Calculated Fermi velocity, density of states near the Fermi level, mean nearest-neighbour distance and density of crystals of space group Cmmm

Calculated values of Fermi velocity, density of states near the Fermi level, mean nearest-neighbour distance and density follow for 8 crystals of space group Cmmm. Method: LDA. Program: SIESTA.

```
crystal	mean Fermi velocity (×10⁵ m/s)	DOS within 0.2 eV of the Fermi level (states/eV per atom)	mean nearest-neighbour distance (Å)	density (g/cm³)
WSi	8.44	0.6	2.5295	12.532
TaMo	7.39	0.6	2.7207	14.347
NbCo2Mo	4.09	0.9	2.6027	10.010
AuRh3	3.21	1.6	2.7100	14.830
AlMo	6.40	0.5	2.6599	6.955
TaMo3	7.34	0.5	2.6938	12.474
TiW	4.32	1.3	2.6840	12.592
AlAg	10.59	0.3	2.6758	7.012
```

A higher density tends to go with a higher density of states near the Fermi level, though not in every case. One exception: WSi has a higher density than NbCo2Mo, 12.532 g/cm³ against 10.010 g/cm³, but a lower density of states near the Fermi level, 0.6 states/eV per atom against 0.9 states/eV per atom. WSi and TiW have nearly the same density (12.532 g/cm³ and 12.592 g/cm³) but clearly different density of states near the Fermi level: 0.6 states/eV per atom against 1.3 states/eV per atom. The density ranges from 6.955 g/cm³ for AlMo to 14.830 g/cm³ for AuRh3.